## Maximum instantaneous d-shell moment, quasiparticle mass enhancement and maximum lasting d-shell moment of crystals that contain tin

For 10 crystals that contain tin, we calculated the maximum instantaneous d-shell moment, quasiparticle mass enhancement and maximum lasting d-shell moment. The calculations used PBEsol+DMFT and were carried out in w2dynamics 1.1.5 on the bands of Quantum ESPRESSO 7.5. The geometries used here were relaxed in advance with r2SCAN. The calculations assume a paramagnet at 600 K.

| crystal | structure | max. instantaneous moment of a d shell (μB) | mass enhancement | max. lasting moment of a d shell (μB) |
|---|---|---|---|---|
| V6AlSn | Pm-3 | 1.949 | 1.427 | 0.44 |
| Ti3Sn | Cu3Au type | 1.700 | 1.350 | 0.37 |
| Ti6InSn | Pm-3 | 1.692 | 1.347 | 0.32 |
| Ti6AlSnC2 | Fm-3m | 1.614 | 1.214 | 0.15 |
| SrCaCo8Sn4 | I422 | 1.532 | 2.169 | 0.69 |
| CoSn2 | I4/mcm | 1.392 | 1.357 | 0.18 |
| CoSn | NiAs type | 1.390 | 1.501 | 0.26 |
| Ga2Co3Sn2 | Immm | 1.373 | 1.531 | 0.29 |
| Ni3Cu3Sn2 | Pm | 0.956 | 1.268 | 0.07 |
| Ni3Sn2Sb | P6/mmm | 0.953 | 1.219 | 0.05 |

The maximum lasting d-shell moment spans a range from 0.05 μB for Ni3Sn2Sb to 0.69 μB for SrCaCo8Sn4. Crystals with a larger maximum instantaneous d-shell moment tend to have a larger maximum lasting d-shell moment as well.

Compare Ti6AlSnC2 with Ga2Co3Sn2. The maximum instantaneous d-shell moment is 1.614 μB for Ti6AlSnC2 and 1.373 μB for Ga2Co3Sn2. The maximum lasting d-shell moment is 0.15 μB for Ti6AlSnC2 and 0.29 μB for Ga2Co3Sn2. So Ti6AlSnC2 has the larger maximum instantaneous d-shell moment but the smaller maximum lasting d-shell moment. Ti3Sn and SrCaCo8Sn4 also go against the trend. Ti3Sn has the larger maximum instantaneous d-shell moment, at 1.700 μB against 1.532 μB. Yet its maximum lasting d-shell moment of 0.37 μB is smaller than the 0.69 μB of SrCaCo8Sn4.